We calculated the maximum shift of a host atom, density of states near the Fermi level and outward shift of the neighbours of 9 carbon vacancies with PBE, using VASP. The values are collected below.

| crystal | crystal structure | defect | max. shift of a host atom (Å) | DOS within 0.4 eV of the Fermi level (states/eV per atom) | mean outward shift of neighbours (Å) |
|---|---|---|---|---|---|
| V3CN2 | P-3m1 | C vacancy, cell of 23 atoms | 0.106 | 0.755 | 0.092 |
| Ti3CN2 | P-3m1 | C vacancy, cell of 23 atoms | 0.077 | 0.396 | 0.076 |
| TaNb2C3 | Immm | C vacancy (site 1 of 2), cell of 29 atoms | 0.107 | 0.370 | 0.089 |
| Ta2NbC3 | P-3m1 | C vacancy (next to 6 Ta), cell of 23 atoms | 0.036 | 0.366 | 0.029 |
| Ti3Nb3Al2C4 | P-3m1 | C vacancy (next to 6 Nb), cell of 47 atoms | 0.048 | 0.355 | 0.022 |
| TiTaNbC3 | I4mm | C vacancy (next to 1 Nb, 1 Ta and 4 Ti), cell of 29 atoms | 0.153 | 0.343 | 0.126 |
| Hf3CN2 | P-3m1 | C vacancy, cell of 23 atoms | 0.056 | 0.276 | 0.055 |
| Hf7TiC4N4 | Pmm2 | C vacancy (next to 4 Hf and 2 Ti), cell of 31 atoms | 0.171 | 0.260 | 0.106 |
| Hf3TiC3N | R3m | C vacancy (site 2 of 3), cell of 31 atoms | 0.111 | 0.228 | 0.084 |

The maximum shift of a host atom mostly follows the outward shift of the neighbours. A crystal whose outward shift of the neighbours is larger usually also has a larger maximum shift of a host atom. Compare the C vacancy in V3CN2 and the C vacancy in Hf3TiC3N: the outward shift of the neighbours of the C vacancy in V3CN2 is larger (0.092 Å against 0.084 Å), while its maximum shift of a host atom of 0.106 Å is smaller than the 0.111 Å of the C vacancy in Hf3TiC3N. Across the table the maximum shift of a host atom ranges from 0.036 Å for the C vacancy in Ta2NbC3 to 0.171 Å for the C vacancy in Hf7TiC4N4.